**Results for crystals that contain molybdenum: volume per atom and density**

We calculate the volume per atom and density of 13 crystals that contain molybdenum with PBEsol in VASP 6.6.1, and the table below gives the results. We add the mean atomic mass from the formula. It is not a result of the calculations.

```
crystal,structure,volume per atom (Å³),mean atomic mass (u),density (g/cm³)
MoO3,P4/nmm,14.0,36.0,4.27
MgCuMo2O8,P2,10.7,34.0,5.28
Re2WMoO12,P4mm,13.5,52.8,6.48
WMoS3O,Imm2,16.2,65.3,6.69
ZrTi2MoN4,P4/mmm,10.2,42.4,6.91
TiAl4Co6Mo,I4/mmm,11.7,50.4,7.17
Zr3NbWMoN6,Cm,11.2,60.9,9.04
Ni3Mo2P,P6_3/mmc,11.7,66.5,9.46
FeNi2Mo,Pmmm,11.7,67.3,9.54
TaMoC2,P4/mmm,10.6,75.2,11.81
NbWMo,P3m1,16.1,124.2,12.84
NbW4MoC6,P-6m2,10.4,83.0,13.20
WMo2,C2/m,15.5,125.2,13.44
```

WMoS3O has the largest volume per atom in the table, 16.2 Å³, and ZrTi2MoN4 has the smallest volume per atom, 10.2 Å³. Sorting by mean atomic mass leaves the volume per atom without a clear pattern. For the remaining crystals the mean volume per atom is 11.5 Å³, while for the 6 that contain tungsten it is 13.8 Å³. The mean atomic mass of WMoS3O is 65.3 u and that of Ni3Mo2P is 66.5 u, almost the same, yet the volume per atom differs clearly, 16.2 Å³ against 11.7 Å³.